### Mean nearest-neighbour distance, density of states near the Fermi level and band gap of films that contain tellurium, calculated values

Here are the calculated mean nearest-neighbour distance, density of states near the Fermi level and band gap for 12 films that contain tellurium, obtained with r2SCAN in VASP.

```
crystal	crystal structure	film	mean nearest-neighbour distance (Å)	DOS within 0.2 eV of the Fermi level (states/eV per atom)	band gap (eV)
In2TeSe(11-20)	R-3m	6.4 Å	2.899	0.39	0.0
Ta4InTe4Se4(001)	F-43m	5.5 Å	2.620	0.79	0.0
Al2GaInTe3Se(010)	Immm	14.6 Å	2.830	0.42	0.0
GaInTe2(11-20)	R-3m	8.5 Å	2.800	0.35	0.0
FePdTe2(11-20)	P-3m1	8.0 Å	2.657	0.73	0.0
ZnCuTe2(11-20)	P3m1	8.3 Å	2.531	0.47	0.0
WSnTe4(110)	Imma	8.4 Å	2.702	0.46	0.0
ReTe2(001)	Pa-3	9.8 Å	2.631	0.44	0.0
Cd2TeSe(100)	P4/nmm	6.3 Å	2.733	0.29	0.0
NiTeSe(11-20)	P3m1	5.6 Å	2.366	0.72	0.0
PdTe(10-10)	NiAs type	3.6 Å	2.709	0.59	0.0
PtTe(10-10)	NiAs type	14.6 Å	2.783	0.53	0.0
```

As a tendency, a higher density of states near the Fermi level goes with a smaller mean nearest-neighbour distance. Not every pair follows the tendency. Al2GaInTe3Se(010) has a higher density of states near the Fermi level than Cd2TeSe(100) (0.42 states/eV per atom against 0.29 states/eV per atom), yet its mean nearest-neighbour distance of 2.830 Å is larger than the 2.733 Å of Cd2TeSe(100). Of the crystals in the table, In2TeSe(11-20) has the largest mean nearest-neighbour distance, 2.899 Å, and NiTeSe(11-20) the smallest mean nearest-neighbour distance, 2.366 Å.